Summary: density of states near the Fermi level, net spin moment per atom and work function of films with (101) faces

Using GPAW 26.7.0 with PBE, I calculated the density of states near the Fermi level, net spin moment per atom and work function of 8 films with (101) faces, and these are the values.

```
crystal        crystal structure                    film  DOS within 0.2 eV of the Fermi level (states/eV per atom)  net moment per atom (μB)  work function (eV)
MnFeNi2(101)                   –  8 Å, Mn at the surface                                                       0.91                       1.9                 4.7
Mn2GaHg(101)                   –  9 Å, Hg at the surface                                                       0.78                       1.6                 4.5
Co2B(101)                 I4/mcm                   6.5 Å                                                       1.21                       0.8                 4.7
MnGa(101)                 P4/mmm                  10.9 Å                                                       0.62                       1.3                 4.5
CaCo2As2(101)             I4/mmm                  11.2 Å                                                       0.71                       0.1                 4.5
CrSb2(101)                I4/mcm                   8.6 Å                                                       0.78                       0.8                 4.3
FeNi(101)                 P4/mmm                  10.3 Å                                                       0.88                       1.7                 4.9
FeNi2Ru(101)                   –  8 Å, Ru at the surface                                                       1.14                       1.1                 5.2
```

FeNi2Ru(101) has the largest work function in the table (5.2 eV), and CrSb2(101) has the smallest work function (4.3 eV). Most crystals with a larger work function also have a higher density of states near the Fermi level. Compared with CrSb2(101), MnGa(101) has a larger work function (4.5 eV against 4.3 eV) and still a density of states near the Fermi level that is lower (0.62 states/eV per atom against 0.78 states/eV per atom). For the 3 crystals that contain nickel, the work function averages 4.9 eV, while the others average 4.5 eV.